### Films that contain silicon, surface energy relative to the bulk and H2 and band gap

The following 8 films that contain silicon are listed with their surface energy relative to the bulk and H2 and band gap, as calculated in CP2K 2026.2 with LDA.

| crystal | crystal structure | film | surface energy against bulk and H2 (J/m²) | band gap (eV) |
|---|---|---|---|---|
| SiC(10-10) | wurtzite | 10.7 Å, H-capped | -0.273 | 2.672 |
| Si3Sn(100) | Pmma | 4.0 Å, H-capped | 0.009 | 1.420 |
| SiGe(110) | zinc blende | 3.9 Å, H-capped | 0.045 | 2.211 |
| Si3Ge(100) | Fmm2 | 5.8 Å, H-capped | 0.061 | 1.671 |
| Si2Ge3Sn(010) | Imm2 | 6.0 Å, H-capped | 0.080 | 1.085 |
| SiGe5(100) | I-4m2 | 6.0 Å, H-capped | 0.136 | 1.492 |
| SiGe2Sn(110) | I-42d | 4.2 Å, H-capped | 0.148 | 2.057 |
| SiGe4(100) | C2/m | 5.7 Å, H-capped | 0.162 | 1.694 |

Of the crystals listed, SiGe4(100) has the highest surface energy relative to the bulk and H2 and SiC(10-10) the lowest. In this table, band gap does not follow surface energy relative to the bulk and H2 in any clear way.